**Films with (11-20) faces: mean nearest-neighbour distance and surface energy**

The following table gives the mean nearest-neighbour distance and surface energy for 10 films with (11-20) faces. Every entry is the result of a PET-OMAD-S calculation performed with UPET.

```
crystal         crystal structure    film  mean nearest-neighbour distance (Å)  surface energy (J/m²)
GeS(11-20)                    R3m   7.5 Å                                2.439                   0.29
Hg2SeS(11-20)                P3m1   8.5 Å                                2.509                   0.15
Zn2TeSe(11-20)               P3m1   6.1 Å                                2.442                   0.29
MoP(11-20)                WC type  14.6 Å                                2.415                   2.53
Nb2CN(11-20)                 R-3m   4.7 Å                                2.135                   2.94
HgCdTe2(11-20)                R3m   9.4 Å                                2.765                   0.20
HfB2(11-20)                P6/mmm   4.7 Å                                1.984                   3.47
Zn2TeS(11-20)                P3m1   4.0 Å                                2.328                   0.22
CuRhO2(11-20)                R-3m   6.1 Å                                1.844                   1.41
B2SbAs(11-20)                 R3m   3.5 Å                                2.034                   1.04
```

No crystal in the table exceeds HfB2(11-20) in surface energy (3.47 J/m²), and none falls below Hg2SeS(11-20) (0.15 J/m²). On the whole, crystals with a larger mean nearest-neighbour distance have a lower surface energy, although there are exceptions. I note an exception in MoP(11-20) and B2SbAs(11-20). Although MoP(11-20) has a larger mean nearest-neighbour distance (2.415 Å) than B2SbAs(11-20) (2.034 Å), its surface energy of 2.53 J/m² is higher than the 1.04 J/m² found for B2SbAs(11-20).